**Computed minimum direct gaps of crystals of space group Fm-3m**

We calculated the minimum direct gaps of 10 crystals of space group Fm-3m with mBJ. The calculations were run in VASP 6.6.1, and the results are collected in the table below. The crystal structures were relaxed beforehand with PBEsol, a different method from the one used for the values here. The mean atomic mass is not a result of the calculations. It follows directly from the chemical formula.

\begin{tabular}{lrr}
\hline
crystal & mean atomic mass (u) & minimum direct gap (eV) \\
\hline
K2AgBiI6 & 115.64 & 2.3 \\
Ba2ZnWO6 & 61.99 & 4.2 \\
Ba2ZnTeO6 & 56.36 & 2.8 \\
Sr2GaSbO6 & 46.27 & 2.9 \\
BaSrTi2O6 & 41.67 & 2.8 \\
Ca2ZrSnO6 & 38.61 & 5.4 \\
Ca6HfO8 & 36.46 & 5.8 \\
Rb2SiF6 & 34.78 & 11.7 \\
Ca6ZrO8 & 30.65 & 5.5 \\
Ca6TiO8 & 27.76 & 4.7 \\
\hline
\end{tabular}

The mean atomic mass and the minimum direct gap tend to run in opposite directions here. Where the mean atomic mass is higher, the minimum direct gap is mostly smaller. Compare Ca6HfO8 with Ca6TiO8: the mean atomic mass of Ca6HfO8 is higher (36.46 u against 27.76 u), while its minimum direct gap is larger (5.8 eV against 4.7 eV). This runs against the tendency. Comparing Ba2ZnWO6 with BaSrTi2O6 gives one more exception: Ba2ZnWO6 has a higher mean atomic mass, 61.99 u against 41.67 u, yet a larger minimum direct gap, 4.2 eV against 2.8 eV. Among these crystals the minimum direct gap is largest for Rb2SiF6 and smallest for K2AgBiI6, with values of 11.7 eV and 2.3 eV.